This section records the shear modulus, elastic constant C12 and Debye temperature calculated for 19 crystals that contain rubidium. All values came from PBEsol calculations carried out in VASP.

| crystal | structure | shear modulus (GPa) | C12 (GPa) | elastic Debye temperature (K) |
|---|---|---|---|---|
| RbN3 | R-3m | 3.9 | 9 | 154 |
| CsRbZrI6 | F-43m | 5.8 | 9 | 106 |
| CsRbPtI6 | F-43m | 6.0 | 9 | 102 |
| Rb2TeBr6 | Fm-3m | 6.5 | 10 | 127 |
| Rb2KAu3Sb2 | R-3m | 7.3 | 11 | 109 |
| Rb2PtCl4 | P4/mmm | 7.6 | 5 | 148 |
| Rb4ZnP2 | R-3m | 7.7 | 11 | 160 |
| Rb2SeCl6 | Fm-3m | 7.7 | 10 | 173 |
| RbSnI3 | cubic perovskite | 7.8 | 4 | 126 |
| Rb2SiF6 | Fm-3m | 8.9 | 15 | 209 |
| RbBr | CsCl type | 9.9 | 7 | 160 |
| RbGeI3 | cubic perovskite | 11.9 | 7 | 158 |
| RbO | P6_3/mmc | 12.0 | 44 | 208 |
| RbPb2AsBr2 | P-6m2 | 13.4 | 23 | 152 |
| Rb2KNbO8 | I-42m | 13.4 | 20 | 251 |
| RbF | rock salt | 14.6 | 14 | 228 |
| Rb2MgF4 | I4/mmm | 22.8 | 30 | 314 |
| Rb2Hf2O5 | P4/mmm | 45.4 | 136 | 336 |
| RbLaSn2O6 | P4/mmm | 90.8 | 82 | 506 |

A higher Debye temperature was usually found in the crystals whose shear modulus was higher. This tendency did not hold for RbPb2AsBr2 and Rb2SeCl6. Although RbPb2AsBr2 had the higher shear modulus (13.4 GPa against 7.7 GPa), its Debye temperature of 152 K was lower than the 173 K of Rb2SeCl6. A further exception was Rb2KAu3Sb2: its shear modulus of 7.3 GPa was higher than that of RbN3 (3.9 GPa), yet its Debye temperature (109 K) was lower than the 154 K found for RbN3.